Table of defect formation energy and density of states near the Fermi level for point defects in crystals that contain aluminium

Calculations with PBEsol in CP2K 2026.2 gave the defect formation energy and density of states near the Fermi level of 16 point defects in crystals that contain aluminium shown in the table.

\begin{tabular}{lrrrr}
\hline
crystal & crystal structure & defect & defect formation energy (eV) & DOS within 0.4 eV of the Fermi level (states/eV per atom) \\
\hline
La2Al3Si & P-6m2 & Si vacancy, cell of 23 atoms & 2.28 & 0.58 \\
AlB2As2P & P3m1 & B-on-P antisite (site 1 of 2), cell of 48 atoms & 2.10 & 0.09 \\
AlPt3 & P4/mbm & Pt vacancy (site 2 of 3), cell of 31 atoms & 2.10 & 0.56 \\
Al10WMo & P312 & Al vacancy (site 2 of 5), cell of 35 atoms & 2.02 & 0.28 \\
YAl2 & cubic Laves & B interstitial, cell of 25 atoms & 1.87 & 0.41 \\
Al2NiRu & P4/mmm & Ru vacancy, −3\% biaxial strain in the (001) plane, cell of 31 atoms & 1.67 & 0.46 \\
CaAl2 & cubic Laves & Al vacancy, cell of 23 atoms & 1.48 & 0.50 \\
Zr6Al2Fe & P-62m & Fe-on-Al antisite, cell of 27 atoms & 1.28 & 1.10 \\
TaNbAl6 & C2/m & Ta-on-Al antisite (next to 8 Al, 2 Nb and 2 Ta), cell of 24 atoms & 1.26 & 0.29 \\
TiAl2Mo3C2 & P3m1 & Al-on-Mo antisite (site 2 of 3), cell of 32 atoms & 1.05 & 0.46 \\
AlRu & CsCl type & B interstitial, cell of 33 atoms & 0.99 & 0.60 \\
Al3Cu & P-3m1 & Al vacancy (next to 9 Al and 3 Cu), cell of 35 atoms & 0.85 & 0.36 \\
Zr4AlInN2 & P-6m2 & Al-on-In antisite, −2\% biaxial strain in the (0001) plane, cell of 32 atoms & 0.03 & 0.37 \\
NbAlCo2 & Heusler & Al-on-Nb antisite, cell of 32 atoms & -0.24 & 0.44 \\
Al2RhRu & P4/mmm & Rh-on-Ru antisite, cell of 32 atoms & -0.91 & 0.36 \\
Al4CuRu & P4/mmm & Ru-on-Cu antisite, cell of 24 atoms & -1.43 & 0.34 \\
\hline
\end{tabular}

In this table, density of states near the Fermi level does not follow defect formation energy in any clear way. Mean defect formation energy: 0.08 eV for the 4 crystals that contain ruthenium, 1.34 eV for the rest.